### Calculated maximum zone-centre phonon frequency without LO shift, Debye temperature and shear modulus for crystals that contain zirconium

Each of the 9 crystals that contain zirconium in this table has its maximum zone-centre phonon frequency without LO shift, Debye temperature and shear modulus given, calculated with SevenNet-l3i5 in SevenNet 0.13.0.

```
crystal              max. phonon at Γ, no LO shift (cm⁻¹)  elastic Debye temperature (K)  shear modulus (GPa)
ZrTiC2 (P4/nmm)                                    654.63                         760.81               159.52
ZrHfCN (P4/mmm)                                    512.60                         553.04               148.15
ZrHfTaN3 (P3m1)                                    501.47                         411.44                91.22
Sr3ZrTi2O9 (P-3m1)                                 823.66                         594.60                90.08
Zr2TiWSi4 (Pm)                                     430.05                         414.59                67.02
Ba2SrZr3O9 (Amm2)                                  757.60                         442.34                61.41
Zr10AlSi6Sn (P-31m)                                319.53                         339.67                43.83
Zr3As4 (I-43d)                                     227.68                         302.49                41.13
CaZrPd2Sn2 (R3m)                                   181.45                         214.23                22.84
```

The maximum zone-centre phonon frequency without LO shift ranges from 181.45 cm⁻¹ for CaZrPd2Sn2 up to 823.66 cm⁻¹ for Sr3ZrTi2O9. Crystals with a higher maximum zone-centre phonon frequency without LO shift mostly have a higher Debye temperature too. Zr2TiWSi4 and ZrHfTaN3 are one counterexample. The maximum zone-centre phonon frequency without LO shift of ZrHfTaN3 (501.47 cm⁻¹) is higher than that of Zr2TiWSi4 (430.05 cm⁻¹), but the Debye temperature of ZrHfTaN3 (411.44 K) is lower than that of Zr2TiWSi4 (414.59 K). Averaged over the 3 crystals that contain titanium, the maximum zone-centre phonon frequency without LO shift is 636.11 cm⁻¹. Over the remaining ones it is 416.72 cm⁻¹.